Crystals that contain tin: calculated band gap and effective hole mass

This table collects calculated band gap and effective hole mass for 9 crystals that contain tin, obtained with r2SCAN+rVV10 in the unnamed plane-wave code.

\begin{tabular}{lrrr}
\hline
crystal & structure & band gap (eV) & hole mass (mₑ) \\
\hline
Cs2Sn2O3 & R-3m & 1.144 & 0.24 \\
SiSnPb2P4 & I-4 & 0.297 & 0.49 \\
SnPBr & P3m1 & 0.866 & 0.61 \\
MgZnSn2O4 & P4mm & 1.567 & 0.64 \\
Hf3SnS8 & P-3m1 & 1.320 & 0.89 \\
SnPbO2 & Cmc2\_1 & 1.787 & 1.03 \\
Sr2HfSnO6 & Fm-3m & 4.906 & 1.20 \\
Pt2Sn3S10 & C2/m & 1.558 & 1.45 \\
Si3GeSn4O16 & Imm2 & 2.706 & 1.48 \\
\hline
\end{tabular}

The largest band gap in the table belongs to Sr2HfSnO6 (4.906 eV), the smallest to SiSnPb2P4 (0.297 eV). As a tendency, the band gap grows with the effective hole mass across these crystals.

Against this tendency, Pt2Sn3S10 combines a larger effective hole mass than SnPbO2 (1.45 mₑ against 1.03 mₑ) with a band gap that is smaller (1.558 eV against 1.787 eV). The mean band gap is 2.422 eV among the 5 crystals that contain oxygen and 1.010 eV among the others. Whether each of these crystals can be made is not shown by calculations of this kind. Some of them exist only on paper.